Crystals that contain tin compared by formation energy, band gap, volume per atom and density

For 9 crystals that contain tin, the formation energy, band gap, volume per atom and density were calculated with r2SCAN+D3(BJ)-ATM using the unnamed plane-wave code, and the results are collected below.

```json
[
  {"crystal": "VSnS4", "structure": "P-3m1", "formation energy (eV/atom)": -0.766, "band gap (eV)": 0.00, "volume per atom (Å³)": 20.562, "density (g/cm³)": 4.010},
  {"crystal": "SnO2", "structure": "P3_221", "formation energy (eV/atom)": -1.474, "band gap (eV)": 2.32, "volume per atom (Å³)": 16.046, "density (g/cm³)": 5.199},
  {"crystal": "ZrSnTe4", "structure": "P2/m", "formation energy (eV/atom)": -0.565, "band gap (eV)": 0.00, "volume per atom (Å³)": 32.630, "density (g/cm³)": 6.110},
  {"crystal": "CeSnO4", "structure": "P4/mmm", "formation energy (eV/atom)": -2.564, "band gap (eV)": 1.20, "volume per atom (Å³)": 12.170, "density (g/cm³)": 7.341},
  {"crystal": "CeSnO4", "structure": "P4/nmm", "formation energy (eV/atom)": -2.611, "band gap (eV)": 1.38, "volume per atom (Å³)": 12.111, "density (g/cm³)": 7.377},
  {"crystal": "SnO2", "structure": "fluorite", "formation energy (eV/atom)": -1.644, "band gap (eV)": 0.89, "volume per atom (Å³)": 10.783, "density (g/cm³)": 7.736},
  {"crystal": "AuSn", "structure": "NiAs type", "formation energy (eV/atom)": -0.141, "band gap (eV)": 0.00, "volume per atom (Å³)": 22.732, "density (g/cm³)": 11.530},
  {"crystal": "InAu2Sn", "structure": "P-3m1", "formation energy (eV/atom)": -0.219, "band gap (eV)": 0.00, "volume per atom (Å³)": 22.242, "density (g/cm³)": 11.711},
  {"crystal": "InAu2Sn", "structure": "P-6m2", "formation energy (eV/atom)": -0.220, "band gap (eV)": 0.00, "volume per atom (Å³)": 22.198, "density (g/cm³)": 11.735}
]
```

As a rule, the volume per atom and the formation energy go up together here, though not in every case. It does not hold for ZrSnTe4 and InAu2Sn (P-3m1). Here the crystal with the larger volume per atom, ZrSnTe4 (32.630 Å³ against 22.242 Å³), is also the one whose formation energy is lower (-0.565 eV/atom against -0.219 eV/atom). For the 4 crystals that contain oxygen, the mean formation energy is -2.073 eV/atom, while the other crystals average -0.382 eV/atom. The formation energy ranges from -2.611 eV/atom for CeSnO4 (P4/nmm) up to -0.141 eV/atom for AuSn.